## Table of density of states near the Fermi level and Fermi velocity for crystals that contain nitrogen

The table lists density of states near the Fermi level and Fermi velocity for 8 crystals that contain nitrogen, calculated with SCAN in GPAW 26.7.0. The mean atomic mass follows directly from the formula of each crystal and is not a result of the calculations.

| crystal | DOS within 0.2 eV of the Fermi level (states/eV per atom) | mean Fermi velocity (×10⁵ m/s) | mean atomic mass (u) |
|---|---|---|---|
| TiN (rock salt) | 0.404 | 7.4 | 30.94 |
| TiN (zinc blende) | 0.373 | 5.7 | 30.94 |
| ZrN (rock salt) | 0.322 | 10.4 | 52.62 |
| HfN (rock salt) | 0.295 | 11.2 | 96.25 |
| NbN (NiAs type) | 0.293 | 4.4 | 53.46 |
| TiMoN2 (P-6m2) | 0.271 | 2.2 | 42.96 |
| HfMoN2 (P-6m2) | 0.227 | 2.2 | 75.61 |
| ZrMoN2 (P-6m2) | 0.200 | 2.3 | 53.80 |

The highest density of states near the Fermi level in the table belongs to TiN (rock salt) (0.404 states/eV per atom), the lowest density of states near the Fermi level to ZrMoN2 (0.200 states/eV per atom). Crystals with a higher Fermi velocity tend to have a higher density of states near the Fermi level. An exception is HfN: its Fermi velocity is higher than that of TiN (rock salt) (11.2 ×10⁵ m/s against 7.4 ×10⁵ m/s), but its density of states near the Fermi level is lower (0.295 states/eV per atom against 0.404 states/eV per atom). The 3 crystals that contain molybdenum have a mean density of states near the Fermi level of 0.233 states/eV per atom, the remaining ones a mean of 0.337 states/eV per atom. Down the group, the density of states near the Fermi level neither rises nor falls throughout: TiMoN2 0.271 states/eV per atom, ZrMoN2 0.200 states/eV per atom, HfMoN2 0.227 states/eV per atom.